The values in the following table are the maximum zone-centre phonon frequency without LO shift, formation energy, mean nearest-neighbour distance and density of 9 crystals of space group Cm. I obtained them from PET-OMAD-S calculations carried out in UPET 0.3.1.

| crystal | max. phonon at Γ, no LO shift (cm⁻¹) | formation energy (eV/atom) | mean nearest-neighbour distance (Å) | density (g/cm³) |
|---|---|---|---|---|
| B5SbP6 | 837 | -0.11 | 1.981 | 3.6 |
| TiSi3C4 | 1187 | 0.30 | 1.776 | 3.7 |
| Si8GeSn3 | 458 | 0.11 | 2.421 | 3.9 |
| Ga3InSbAs3 | 253 | -0.21 | 2.499 | 5.5 |
| AlInB4Sb6 | 563 | 0.40 | 2.346 | 5.8 |
| Zn2Cd3HgTe6 | 176 | -0.33 | 2.710 | 6.2 |
| AlGa3Bi3P | 366 | 0.00 | 2.548 | 6.5 |
| Hg4Te2SeS | 305 | -0.05 | 2.495 | 7.3 |
| TiW2Si3Ge3 | 368 | -0.30 | 2.618 | 9.3 |

A larger mean nearest-neighbour distance mostly goes with a higher density in this table. The tendency does not hold for Zn2Cd3HgTe6 and Hg4Te2SeS: with 2.710 Å the mean nearest-neighbour distance of Zn2Cd3HgTe6 is larger than the 2.495 Å of Hg4Te2SeS, while the density of Zn2Cd3HgTe6, 6.2 g/cm³, is lower than that of Hg4Te2SeS, 7.3 g/cm³.